# Computed ionisation energy and band gap of selected films that contain iodine

The table lists the ionisation energy and band gap of 8 films that contain iodine, calculated with PBE0@PBE in GPAW. Before these calculations, all structures were relaxed with PBEsol.

```
crystal        crystal structure    film  ionisation energy (eV)  band gap (eV)
CsI3(010)                   Pnma  13.6 Å                   6.715          3.409
Zn2PI(11-20)                P3m1   6.0 Å                   6.481          3.590
AgI(110)               rock salt  12.7 Å                   6.314          2.587
Cd2PI(11-20)                P3m1   8.7 Å                   6.086          2.792
CsI(110)               CsCl type   9.6 Å                   5.981          5.051
AgAuI2(11-20)                R3m   4.6 Å                   5.939          3.257
Cs3I2Br(100)                Cmmm  12.6 Å                   5.883          5.045
InI(010)                    Cmcm  18.7 Å                   5.077          2.244
```

The ionisation energy shows no systematic dependence on the band gap among these crystals.